Here are 9 point defects in crystals that contain phosphorus with their maximum shift of a host atom and defect formation energy. The values were calculated with PBE, using VASP.

```
crystal      crystal structure                                              defect  max. shift of a host atom (Å)  defect formation energy (eV)
Cu6As2P3Br3                 R3   Br-on-As antisite (site 2 of 2), cell of 28 atoms                           0.90                           0.6
AlGa5P2N4                 P3m1                    N interstitial, cell of 37 atoms                           0.55                           1.8
In3SbP2                   C222                   In interstitial, cell of 25 atoms                           0.39                           2.1
In4Sb2AsP                P-42m                  P-on-Sb antisite, cell of 32 atoms                           0.20                          -0.2
Al4As3P                   Pmm2  As-on-Al antisite (next to 4 As), cell of 32 atoms                           0.15                           2.3
In8As7P                     R3    P-on-As antisite (site 2 of 3), cell of 32 atoms                           0.09                           0.1
AlGa5P6                     Cm    P-on-Ga antisite (site 5 of 5), cell of 24 atoms                           0.08                           2.6
GaAlP2                   P-4m2          Ga vacancy (site 2 of 2), cell of 23 atoms                           0.05                           4.4
BP                    wurtzite                         B vacancy, cell of 35 atoms                           0.04                           2.9
```

The defect formation energy and the maximum shift of a host atom mostly move in opposite directions here, with a higher defect formation energy usually meaning a smaller maximum shift of a host atom. Compare the In interstitial in In3SbP2 with the P-on-As antisite in In8As7P: the defect formation energy is 2.1 eV for the In interstitial in In3SbP2 and 0.1 eV for the P-on-As antisite in In8As7P, so the In interstitial in In3SbP2 has the higher defect formation energy. Even so, its maximum shift of a host atom of 0.39 Å is larger than the 0.09 Å of the P-on-As antisite in In8As7P. The same kind of exception shows up for the Br-on-As antisite in Cu6As2P3Br3 and the P-on-Sb antisite in In4Sb2AsP. Going by defect formation energy, the Br-on-As antisite in Cu6As2P3Br3 is ahead with 0.6 eV to -0.2 eV, and still its maximum shift of a host atom of 0.90 Å is larger than the 0.20 Å we get for the P-on-Sb antisite in In4Sb2AsP. The Br-on-As antisite in Cu6As2P3Br3 has the largest maximum shift of a host atom in the table, at 0.90 Å. The smallest maximum shift of a host atom belongs to the B vacancy in BP, at 0.04 Å. The defect energies are for neutral defects, with atoms exchanged against the pure elements.